In the table, calculated values of the distance to the site's neighbours, change in volume per atom and substitution energy are given for 12 tin-doped crystals. The calculations were performed with MACE at the MACE-MPA-0 level.

| crystal | crystal structure | defect | mean distance to neighbours (Å) | change in volume (%) | substitution energy (eV) |
|---|---|---|---|---|---|
| ScAl2In3N6 | P31m | Sn-doped, cell of 36 atoms | 2.09 | −0.437 | 0.16 |
| YAl3 | P6_3/mmc | Sn-doped, cell of 24 atoms | 3.06 | 1.340 | 0.33 |
| Al3InSb4 | P-43m | Sn-doped, cell of 32 atoms | 2.72 | 0.444 | 0.64 |
| V3Ge | Pm-3n | Sn-doped, cell of 32 atoms | 2.74 | 1.978 | 1.19 |
| AlGa3O6 | R3 | Sn-doped, cell of 40 atoms | 2.09 | 2.201 | 1.38 |
| Ca3SbN | Pm-3m | Sn-doped, cell of 35 atoms | 3.45 | 0.946 | 1.39 |
| MnAl2Si | P6_3/mmc | Sn-doped, cell of 32 atoms | 2.75 | 1.661 | 1.39 |
| AlN | wurtzite | Sn-doped, cell of 48 atoms | 2.08 | 2.515 | 3.85 |
| HfC | P6_3/mmc | Sn-doped, cell of 32 atoms | 2.25 | 0.675 | 4.10 |
| CoSi2 | fluorite | Sn-doped, cell of 24 atoms | 2.67 | 6.806 | 4.57 |
| ScGaO3 | R-3 | Sn-doped, cell of 40 atoms | 2.12 | 0.362 | 4.96 |
| HfN | rock salt | Sn-doped, cell of 32 atoms | 2.28 | 0.880 | 6.36 |

Among the crystals listed, the distance to the site's neighbours is largest for Sn-doped Ca3SbN, at 3.45 Å, and smallest for Sn-doped AlN, at 2.08 Å. No systematic dependence of the substitution energy on the distance to the site's neighbours can be discerned from these data. For Sn-doped AlGa3O6 and Sn-doped ScGaO3, the distance to the site's neighbours is nearly identical (2.09 Å and 2.12 Å), but the substitution energy differs markedly (1.38 eV and 4.96 eV). The defects are treated as neutral, and their energies refer to atoms exchanged with the pure elements.